### Calculated maximum atomic spin moment, volume per atom and density for crystals that contain chromium

I used VASP with AM05 to calculate the maximum atomic spin moment, volume per atom and density of the 7 crystals that contain chromium in this table.

| crystal | max. spin moment of an atom (μB) | volume per atom (Å³) | density (g/cm³) |
|---|---|---|---|
| CrReO4 (P-43m) | 3.7 | 13.723 | 6.09 |
| CrInCN (P4/mmm) | 2.7 | 11.140 | 7.19 |
| LaCrO3 (cubic perovskite) | 2.6 | 11.443 | 6.93 |
| TaCrN2 (P4/mmm) | 2.4 | 9.641 | 11.24 |
| CrSi (zinc blende) | 2.2 | 19.565 | 3.40 |
| CrSi (P6_3/mmc) | 1.7 | 16.485 | 4.03 |
| CrSi (CsCl type) | 0.7 | 11.432 | 5.82 |

The volume per atom ranges from 9.641 Å³ for TaCrN2 to 19.565 Å³ for CrSi (zinc blende). Sorting by volume per atom roughly reverses the order by density, since larger volumes per atom tend to come with lower densities. I note CrReO4 against CrSi (CsCl type) as an exception: the volume per atom is 13.723 Å³ vs. 11.432 Å³, so the volume per atom of CrReO4 is larger, while its density, 6.09 g/cm³, is higher than the 5.82 g/cm³ I get for CrSi (CsCl type). Density is mean atomic mass divided by volume per atom. For CrReO4 the volume per atom is larger than for CrSi (CsCl type), but the mean atomic mass is higher as well, 50 u against 40 u. This outweighs the volume, so CrReO4 comes out denser.